This table collects our LDA results for the net spin moment per atom, work function and density of states near the Fermi level of 12 films with (11-20) faces. We run all calculations in SIESTA. These calculations start from structures that we relax beforehand with PBEsol.

\begin{tabular}{lrrrrr}
\hline
crystal & crystal structure & film & net moment per atom (μB) & work function (eV) & DOS within 0.2 eV of the Fermi level (states/eV per atom) \\
\hline
CaMn2Sb2(11-20) & P-3m1 & 8.3 Å & 1.394 & 3.9 & 1.02 \\
CoNi(11-20) & WC type & 7.3 Å & 1.185 & 4.4 & 1.47 \\
CoPt(11-20) & R-3m & 8.0 Å & 1.101 & 5.0 & 1.36 \\
Mn2Co2SiGe(11-20) & P-6m2 & 6.0 Å & 1.032 & 4.9 & 1.06 \\
CoAg(11-20) & WC type & 6.7 Å & 0.834 & 4.4 & 1.16 \\
ZnCoSO(11-20) & P3m1 & 5.2 Å & 0.747 & 5.0 & 0.62 \\
Al3Co3Cu3Ir(11-20) & – & 8 Å, Co at the surface & 0.393 & 4.6 & 0.82 \\
AlCo(11-20) & WC type & 4.1 Å & 0.367 & 4.1 & 1.35 \\
HfVN2(11-20) & P-6m2 & 3.6 Å & 0.333 & 2.7 & 0.60 \\
Na2MnN2(11-20) & P-3m1 & 8.9 Å & 0.314 & 1.6 & 0.34 \\
CoPtO2(11-20) & R-3m & 5.6 Å & 0.226 & 5.0 & 0.82 \\
Al3Co(11-20) & R-3m & 5.6 Å & 0.167 & 4.2 & 0.73 \\
\hline
\end{tabular}

We see density of states near the Fermi level and net spin moment per atom move together in most rows: a crystal with a higher density of states near the Fermi level usually has a larger net spin moment per atom. The tendency does not hold for AlCo(11-20) and CaMn2Sb2(11-20). Although AlCo(11-20) has the higher density of states near the Fermi level of the two, 1.35 states/eV per atom against 1.02 states/eV per atom, its net spin moment per atom of 0.367 μB is smaller than the 1.394 μB of CaMn2Sb2(11-20). Likewise, CoPtO2(11-20) shows the higher density of states near the Fermi level (0.82 states/eV per atom, compared with 0.62 states/eV per atom for ZnCoSO(11-20)), while its net spin moment per atom is smaller: 0.226 μB against 0.747 μB for ZnCoSO(11-20).